# Calculated ionisation energy and band gap for films with (001) faces

For 14 films with (001) faces, ionisation energy and band gap were calculated with LDA, using GPAW. The table gives the results. Geometries were taken from PBE relaxations done before these calculations.

| crystal | crystal structure | film | ionisation energy (eV) | band gap (eV) |
|---|---|---|---|---|
| WSBr(001) | F-43m | 15.1 Å | 4.847 | 0.466 |
| MgGeO3(001) | C2/c | 10.3 Å | 6.971 | 2.080 |
| CdSb(001) | Pbca | 13.1 Å | 4.643 | 0.382 |
| MgTi2O5(001) | Cmcm | 10.1 Å | 6.490 | 1.989 |
| Si2SnO6(001) | C2/c | 10.2 Å | 7.390 | 1.177 |
| GaSb(001) | Pa-3 | 3.8 Å | 5.179 | 1.277 |
| SiO2(001) | P4_12_12 | 10.6 Å | 8.385 | 3.563 |
| YNbO4(001) | P2/c | 8.0 Å | 7.495 | 3.293 |
| ZnP2(001) | P2_1/c | 11.2 Å | 5.349 | 0.325 |
| ZnWO4(001) | P2/c | 10.0 Å | 8.074 | 3.108 |
| Li2SO4(001) | P2_1/c | 8.0 Å | 7.261 | 5.676 |
| HfO2(001) | P2_1/c | 10.6 Å | 7.550 | 3.979 |
| GeTe(001) | Pnma | 8.5 Å | 4.775 | 0.675 |
| Rb5H4Cl(001) | I4/mmm | 12.4 Å | 3.798 | 2.542 |

The table shows a tendency: a larger band gap goes mostly with a higher ionisation energy. Rb5H4Cl(001) and ZnP2(001) go against this. Rb5H4Cl(001) has the larger band gap (2.542 eV against 0.325 eV), yet its ionisation energy is lower: 3.798 eV against 5.349 eV.

Likewise, Li2SO4(001) does not follow the rule when set against ZnWO4(001). Its band gap is larger (5.676 eV against 3.108 eV), but its ionisation energy is lower (7.261 eV against 8.074 eV). Of all entries, SiO2(001) shows the highest ionisation energy (8.385 eV) and Rb5H4Cl(001) the lowest (3.798 eV). Of the crystals listed, 8 contain oxygen. For them the ionisation energy averages 7.452 eV. The remaining crystals average 4.765 eV.